In this table, 9 crystals of three elements appear with their degree of spin polarisation near the Fermi level, formation energy and maximum atomic spin moment. None of the numbers were measured. All were calculated with PBEsol in VASP 6.6.1.

```
crystal    structure  degree of spin polarisation (%)  formation energy (eV/atom)  max. spin moment of an atom (μB)
Mn2Ni5Pt        Pmmm                               14                       −0.14                              3.17
Mn2NiPt         Pmmm                               31                       −0.08                              3.62
VFeGe          P-62m                               33                       −0.29                              1.33
GaCo3Ge2      P6/mmm                               38                       −0.31                              0.21
TiMoS4         P-4m2                               38                       −0.64                              1.23
Al2Co3Rh3      P-6m2                               40                       −0.28                              1.39
Co5NiSi3        Amm2                               44                       −0.42                              0.94
Mn3Co2Ni        Cmmm                               61                        0.03                              3.11
Fe3Ni4Pt        R-3m                               66                       −0.04                              2.57
```

Sorting by maximum atomic spin moment brings out a trend: the formation energy is mostly higher where the maximum atomic spin moment is larger, even if not in every case. One exception is Mn2Ni5Pt: its maximum atomic spin moment is larger than that of Fe3Ni4Pt (3.17 μB against 2.57 μB), yet its formation energy is lower, at −0.14 eV/atom against −0.04 eV/atom. Of the entries, 3 contain manganese. Their mean formation energy is −0.06 eV/atom, while the remaining crystals average −0.33 eV/atom. The highest formation energy in the table belongs to Mn3Co2Ni, at 0.03 eV/atom, and the lowest to TiMoS4, at −0.64 eV/atom.